Here are electronic permittivity and formation energy of 9 crystals of space group Pm. Every number comes from a PBEsol calculation in VASP.

| crystal | electronic relative permittivity | formation energy (eV/atom) |
|---|---|---|
| Si5GeN8 | 4.42 | -1.077 |
| Al3BN4 | 4.78 | -1.282 |
| Al5GaN6 | 4.81 | -1.350 |
| ScAlGa2N4 | 5.87 | -1.073 |
| BaSrTe2O6 | 4.36 | -2.018 |
| GaIn3S4 | 10.19 | -0.540 |
| Si2GeSnO8 | 4.00 | -2.204 |
| Ba2SeSO6 | 3.39 | -2.160 |
| RbNaH2O2 | 2.33 | -1.309 |

As a rule, formation energy and electronic permittivity go up together here: a higher formation energy mostly comes with a higher electronic permittivity. Compare Si5GeN8 with Al5GaN6: formation energy -1.077 eV/atom against -1.350 eV/atom, so Si5GeN8 has the higher formation energy. Its electronic permittivity, 4.42, is still lower than the 4.81 of Al5GaN6.